This section treats 6 crystals of space group P-4m2. The table gives their lattice thermal conductivity at 300 K, density and minimum optical phonon frequency, each computed with PBEsol in the unnamed code.

| crystal | lattice thermal conductivity at 300 K (W/(m K)) | density (g/cm³) | min. optical phonon at Γ (cm⁻¹) |
|---|---|---|---|
| Ga3AsP2 | 33.90 | 4.58 | 59.31 |
| Zn3CdSe4 | 7.53 | 5.47 | 43.81 |
| GaAlAs2 | 36.83 | 4.50 | 69.13 |
| ZnCdO2 | 16.81 | 6.33 | 93.17 |
| InCuSe2 | 8.46 | 5.80 | 50.45 |
| Hg4Te3Se | 1.05 | 7.94 | 16.50 |

A higher density tends to go with a lower lattice thermal conductivity at 300 K in this table. ZnCdO2 and Zn3CdSe4 depart from the trend. With a density of 6.33 g/cm³, ZnCdO2 exceeds Zn3CdSe4 (5.47 g/cm³), yet the lattice thermal conductivity at 300 K of ZnCdO2, 16.81 W/(m K), is higher than that of Zn3CdSe4, 7.53 W/(m K).